Calculated longitudinal speed of sound, product of resistivity and mean free path, volume per atom and Poisson's ratio for a set of crystals of the Cu3Au type

Below are PBEsol values of longitudinal speed of sound, product of resistivity and mean free path, volume per atom and Poisson's ratio for 9 crystals of the Cu3Au type, obtained with Quantum ESPRESSO.

| crystal | longitudinal speed of sound (km/s) | resistivity × mean free path (×10⁻¹⁶ Ω m²) | volume per atom (Å³) | Poisson's ratio |
|---|---|---|---|---|
| Ni3Ge | 6.119 | 25.167 | 10.931 | 0.3036 |
| Cu3Pt | 4.735 | 8.477 | 12.270 | 0.3540 |
| RhRu3 | 7.056 | 4.386 | 13.379 | 0.2290 |
| Rh3Ru | 6.679 | 3.942 | 13.475 | 0.2454 |
| PdRu3 | 6.627 | 4.139 | 13.605 | 0.2564 |
| Pd3Ru | 5.505 | 4.401 | 14.269 | 0.3167 |
| PtIr3 | 5.242 | 3.624 | 14.270 | 0.2756 |
| YPt3 | 4.332 | 10.010 | 16.740 | 0.3064 |
| ScIn3 | 3.728 | 10.430 | 22.083 | 0.3195 |

Crystals with a higher Poisson's ratio mostly have a lower longitudinal speed of sound. Ni3Ge and PtIr3 run against this trend. The Poisson's ratio of Ni3Ge is higher (0.3036 against 0.2756), but its longitudinal speed of sound is higher (6.119 km/s against 5.242 km/s). Among these crystals, Cu3Pt shows the highest Poisson's ratio and RhRu3 the lowest, with 0.3540 and 0.2290. For Pd3Ru and ScIn3, the Poisson's ratios are close (0.3167, 0.3195), the longitudinal speeds of sound distinctly apart (5.505 km/s, 3.728 km/s). Crystals that contain ruthenium (4 in total) average 0.2619 in Poisson's ratio, the others 0.3118.